Calculated Debye temperature, volume per atom and shear modulus of crystals that contain indium

Using r2SCAN+rVV10 calculations run in VASP, the Debye temperature, volume per atom and shear modulus were determined for 6 crystals that contain indium. The results are shown below.

<table>
<tr><th>crystal</th><th>structure</th><th>elastic Debye temperature (K)</th><th>volume per atom (Å³)</th><th>shear modulus (GPa)</th></tr>
<tr><td>GaInN2</td><td>R-3m</td><td>557</td><td>11.0</td><td>112.2</td></tr>
<tr><td>GaIn3N4</td><td>P-43m</td><td>416</td><td>14.4</td><td>62.3</td></tr>
<tr><td>InN</td><td>zinc blende</td><td>372</td><td>15.5</td><td>53.2</td></tr>
<tr><td>ZrIn3</td><td>Cu3Au type</td><td>195</td><td>22.2</td><td>21.6</td></tr>
<tr><td>InP</td><td>zinc blende</td><td>301</td><td>25.5</td><td>33.9</td></tr>
<tr><td>InAs</td><td>zinc blende</td><td>245</td><td>28.2</td><td>28.1</td></tr>
</table>

On the whole, the volume per atom runs against the Debye temperature, with crystals of higher Debye temperature mostly showing a smaller volume per atom. A counterexample is provided by InP, whose Debye temperature of 301 K is higher than the 195 K of ZrIn3, while its volume per atom of 25.5 Å³ is larger than that of ZrIn3, which is 22.2 Å³. Averaged over the 3 crystals that contain nitrogen, the volume per atom is 13.6 Å³, compared with 25.3 Å³ for the others. For InN 15.5 Å³, InP 25.5 Å³, InAs 28.2 Å³, each step down the group of the varying element raises the volume per atom. Among all entries, the largest volume per atom is found for InAs and the smallest volume per atom for GaInN2, with values of 28.2 Å³ and 11.0 Å³ respectively.